**Calculated gap between filled and empty levels, distance to the site's neighbours and change in volume per atom of tellurium-doped crystals that contain oxygen**

What follows is a table of 12 tellurium-doped crystals that contain oxygen together with their gap between filled and empty levels, distance to the site's neighbours and change in volume per atom, each value calculated with r2SCAN in VASP.

\begin{tabular}{lrrrrr}
\hline
crystal & crystal structure & defect & gap between filled and empty levels (eV) & mean distance to neighbours (Å) & change in volume (\%) \\
\hline
GeO2 & Pbcn & Te-doped, cell of 24 atoms & 1.639 & 2.1027 & 6.60 \\
Al2O3 & R-3c & Te-doped, cell of 40 atoms & 1.214 & 2.2817 & 4.47 \\
LaClO & P4/nmm & Te-doped, cell of 24 atoms & 0.000 & 3.6278 & 4.46 \\
CaH2CClO3 & C2/m & Te-doped, cell of 32 atoms & 0.673 & 2.3336 & 4.04 \\
SrTiO3 & cubic perovskite & Te-doped, cell of 35 atoms & 1.030 & 2.0993 & 3.77 \\
SnO2 & P4\_2/mnm & Te-doped, cell of 24 atoms & 1.181 & 2.1414 & 2.35 \\
ThSeO & P4/nmm & Te-doped, cell of 24 atoms & 1.132 & 3.3318 & 2.00 \\
CsClO3 & R3m & Te-doped, cell of 35 atoms & 0.905 & 1.8394 & 1.70 \\
Sr4As2O & I4/mmm & Te-doped, cell of 35 atoms & 0.000 & 3.4917 & 0.93 \\
WPbO4 & P2\_13 & Te-doped, cell of 24 atoms & 3.182 & 1.8236 & 0.46 \\
MgWO4 & P2/c & Te-doped, cell of 24 atoms & 3.460 & 1.9380 & 0.03 \\
WO3 & P4/nmm & Te-doped, cell of 32 atoms & 1.342 & 1.9004 & -1.43 \\
\hline
\end{tabular}

If the crystals that contain tungsten are taken separately, their 3 values of gap between filled and empty levels average 2.661 eV, whereas the others average 0.864 eV. The two properties tend to move in opposite directions: where the gap between filled and empty levels is larger, the distance to the site's neighbours is usually smaller. The comparison between Te-doped GeO2 and Te-doped CsClO3 departs from this pattern, since Te-doped GeO2 has the larger gap between filled and empty levels, 1.639 eV against 0.905 eV, while its distance to the site's neighbours is larger, 2.1027 Å against 1.8394 Å.